Crystals of three elements: density and elastic constant C12

This table gives density and elastic constant C12 for 10 crystals of three elements. Calculations done in UPET at the PET-OMat-S level. Mean atomic mass here is a formula value, not an output of the runs.

```
crystal           mean atomic mass (u)  density (g/cm³)  C12 (GPa)
TiCo8W3 (P3m1)                    89.2           12.286      139.2
CdAu2Sn (F-43m)                  156.3           12.239       83.1
NiCu6Pt (P4/mmm)                  79.4           10.822      138.5
In2Ni2Au (P3m1)                  108.8           10.367       97.3
PdRuSi (P-62m)                    78.5            9.206      196.5
TaCr4C5 (R-3m)                    44.9            8.192      117.6
LaTiAl4 (P6/mmm)                  49.1            4.011       51.4
SrClF (P4/nmm)                    47.4            3.845       26.8
Ca3SeS2 (P-6m2)                   43.9            2.967       32.9
Al8Si5B (R-3m)                    26.2            2.177       58.0
```

The elastic constant C12 of PdRuSi is the highest here, 196.5 GPa. That of SrClF is the lowest, 26.8 GPa. Trend: higher elastic constant C12, higher density. It holds for most rows, not all. Not all pairs follow. For PdRuSi, elastic constant C12 is 196.5 GPa and density is 9.206 g/cm³. For CdAu2Sn, elastic constant C12 is 83.1 GPa and density is 12.239 g/cm³. So the higher elastic constant C12 comes with the lower density here. A further exception is Al8Si5B versus SrClF. Al8Si5B has elastic constant C12 58.0 GPa and density 2.177 g/cm³. SrClF has elastic constant C12 26.8 GPa and density 3.845 g/cm³. The higher elastic constant C12 goes with the lower density here too.